Mean nearest-neighbour distance and formation energy for crystals that contain titanium

For 9 crystals that contain titanium, the table reports mean nearest-neighbour distance and formation energy. All entries come from LDA calculations run in VASP.

```
crystal      structure  mean nearest-neighbour distance (Å)  formation energy (eV/atom)
La2TiBiO6       P4/mmm                               2.1407                       -2.68
Hf3Ti2MoN6       P-62m                               2.1533                       -1.87
Zr2Hf2Ti3N7        R3m                               2.1701                       -2.16
Ti3SiS8           R-3m                               2.3409                       -1.21
TiCo6Si2Ge4      P-6m2                               2.3674                       -0.52
Ti2NiRuSi2        R-3m                               2.4050                       -0.44
TiNbMn2Fe2      Cmc2_1                               2.4065                       -0.32
TiFeCoRe          P4mm                               2.4483                       -0.09
TiPtSi2           Pmma                               2.5573                       -0.66
```

Formation energy and mean nearest-neighbour distance tend to rise together here: where the formation energy is higher, the mean nearest-neighbour distance is usually larger too. For Ti2NiRuSi2 (formation energy -0.44 eV/atom, mean nearest-neighbour distance 2.4050 Å) and TiPtSi2 (formation energy -0.66 eV/atom, mean nearest-neighbour distance 2.5573 Å), the tendency fails: the higher formation energy belongs to Ti2NiRuSi2, yet its mean nearest-neighbour distance is smaller. TiFeCoRe has the highest formation energy in the table, at -0.09 eV/atom, and La2TiBiO6 the lowest, at -2.68 eV/atom.